Listed in this table are 16 point defects in crystals that contain lanthanum, together with their maximum gap near the Fermi level and defect formation energy. All values were calculated with PBE using CP2K.

```
crystal     crystal structure                                                                     defect  max. gap near the Fermi level (eV)  defect formation energy (eV)
LaYAl2O6                  R32                                               La vacancy, cell of 39 atoms                               4.672                        12.284
La3NbO7                  Cmcm                                 O vacancy (next to 2 Nb), cell of 43 atoms                               2.107                         5.830
LaYNb2O8                   C2                                  O vacancy (site 1 of 4), cell of 23 atoms                               2.515                         5.623
La2LuYO6                 P3m1                         O vacancy (next to 3 La and 1 Y), cell of 29 atoms                               2.841                         6.451
LaCl3                  P6_3/m                                               Cl vacancy, cell of 23 atoms                               3.779                         0.612
LaYO3                    P3m1                           Y-on-La antisite (site 2 of 3), cell of 45 atoms                               3.909                        -0.554
La2Se2S                 P-6m2                                         S-on-Se antisite, cell of 35 atoms                               1.068                        -0.192
KLaTe2                   R-3m                                           K interstitial, cell of 29 atoms                               1.546                         1.067
LaTaO4                 Cmc2_1                                  O vacancy (site 2 of 4), cell of 23 atoms                               2.777                         6.367
La2O3                   P-3m1  La interstitial, +2% biaxial strain in the (0001) plane, cell of 31 atoms                               2.875                        13.298
CsLaZnTe3                Cmcm                                        Te-on-Zn antisite, cell of 36 atoms                               0.716                         2.087
LaYTa2O8                   P2                                  O vacancy (site 2 of 4), cell of 23 atoms                               2.628                         6.593
La2Lu2Y2O9               P3m1                   O vacancy (next to 3 La, 3 Lu and 6 O), cell of 44 atoms                               2.004                         6.111
LaScNb2O8                 I-4                                  O vacancy (site 2 of 2), cell of 23 atoms                               2.218                         5.334
LaY2ScO6                   R3                                         Y-on-La antisite, cell of 40 atoms                               4.272                        -0.352
LaScTa2O8                  Cm                                          Cu interstitial, cell of 25 atoms                               2.419                         3.146
```

The values of the maximum gap near the Fermi level and those of the defect formation energy vary independently of one another, as far as this table shows. Of the crystals in the table, the La vacancy in LaYAl2O6 has the largest maximum gap near the Fermi level, at 4.672 eV, and the Te-on-Zn antisite in CsLaZnTe3 the smallest, at 0.716 eV.

The defects are neutral, and their energies refer to atoms exchanged with the pure elements.